Listed are 10 crystals of space group C222 that contain oxygen with their lattice parameter c and minimum direct gap, all calculated with r2SCAN as implemented in VASP.

<table>
<tr><th>crystal</th><th>c (Å)</th><th>minimum direct gap (eV)</th></tr>
<tr><td>ZrGe2O6</td><td>6.274</td><td>4.8</td></tr>
<tr><td>Ti2GeO6</td><td>6.195</td><td>4.2</td></tr>
<tr><td>TiGe2O6</td><td>6.081</td><td>4.6</td></tr>
<tr><td>HfSi2O6</td><td>5.968</td><td>5.8</td></tr>
<tr><td>TiSi2O6</td><td>5.812</td><td>4.7</td></tr>
<tr><td>ZrHf2TiO8</td><td>5.575</td><td>3.5</td></tr>
<tr><td>Hf3TiO8</td><td>5.559</td><td>3.5</td></tr>
<tr><td>ScNb2AlO8</td><td>5.481</td><td>2.3</td></tr>
<tr><td>ScNb2GaO8</td><td>5.457</td><td>2.5</td></tr>
<tr><td>ZrHfSi2O8</td><td>5.260</td><td>4.1</td></tr>
</table>

The lattice parameters c span 5.260 Å (ZrHfSi2O8) to 6.274 Å (ZrGe2O6). Crystals with a larger minimum direct gap mostly have a larger lattice parameter c as well, though not without exception.

HfSi2O6 and Ti2GeO6 go against this tendency: HfSi2O6 has the larger minimum direct gap (5.8 eV against 4.2 eV), yet its lattice parameter c is smaller (5.968 Å against 6.195 Å). The mean lattice parameter c is 6.183 Å for the 3 crystals that contain germanium and 5.587 Å for all others.

Not every crystal listed here has necessarily been made. Some are known only from calculations, which cannot show whether synthesis is possible.